## Values of formation energy, volume per atom and minimum optical phonon frequency calculated for crystals that contain molybdenum

Calculations with PBEsol, carried out in the unnamed code, provided the formation energy, volume per atom and minimum optical phonon frequency of the 8 crystals that contain molybdenum given in the table.

| crystal | formation energy (eV/atom) | volume per atom (Å³) | min. optical phonon at Γ (cm⁻¹) |
|---|---|---|---|
| TiMoN2 (P4/mmm) | -1.10 | 9.581 | -226.9 |
| ZrW2MoN2 (Amm2) | -0.51 | 12.969 | -30.5 |
| AlNiRuMo (P4mm) | -0.31 | 13.062 | 158.4 |
| WMoO6 (P4cc) | -2.08 | 13.475 | -189.0 |
| W3MoO12 (P4) | -2.14 | 13.511 | -203.2 |
| TiCoMo (Ima2) | -0.19 | 13.719 | 135.8 |
| W2Mo3 (I4/mmm) | -0.01 | 15.464 | 108.8 |
| CsCuMoS4 (F-43m) | -0.56 | 36.936 | -79.7 |

Where the minimum optical phonon frequency is higher, the formation energy is mostly higher too. One deviation from the trend is found when AlNiRuMo is compared with W2Mo3: with a higher minimum optical phonon frequency (158.4 cm⁻¹ against 108.8 cm⁻¹), AlNiRuMo nevertheless has a formation energy that is lower (-0.31 eV/atom against -0.01 eV/atom). The minimum optical phonon frequency is highest for AlNiRuMo (158.4 cm⁻¹) and lowest for TiMoN2 (-226.9 cm⁻¹). Negative entries in the phonon frequency table correspond to imaginary frequencies. A structure with such frequencies is not stable in this form.